# Table of density of states near the Fermi level, Poisson's ratio, formation energy and elastic constant C12 for crystals of two elements

Below are the density of states near the Fermi level, Poisson's ratio, formation energy and elastic constant C12 for 6 crystals of two elements. All values were calculated with PBEsol using GPAW 26.7.0.

| crystal | DOS within 0.2 eV of the Fermi level (states/eV per atom) | Poisson's ratio | formation energy (eV/atom) | C12 (GPa) |
|---|---|---|---|---|
| LaHg (CsCl type) | 1.379 | 0.37 | −0.54 | 52.04 |
| Al2Ru (antifluorite) | 0.412 | 0.36 | −0.28 | 105.44 |
| LaPt2 (cubic Laves) | 0.380 | 0.31 | −1.05 | 126.76 |
| Co2P (antifluorite) | 0.558 | 0.30 | −0.64 | 140.80 |
| Ti3Pd5 (P4/mmm) | 0.668 | 0.39 | −0.63 | 201.70 |
| VO2 (rutile) | 0.505 | 0.30 | −2.37 | 239.47 |

- VO2 has the highest elastic constant C12 in the table, 239.47 GPa, and LaHg the lowest, 52.04 GPa.
- A higher formation energy mostly goes with a lower elastic constant C12 in this table.
- Against this tendency, Ti3Pd5 has a higher formation energy than LaPt2 (−0.63 eV/atom against −1.05 eV/atom) and still a higher elastic constant C12 (201.70 GPa against 126.76 GPa).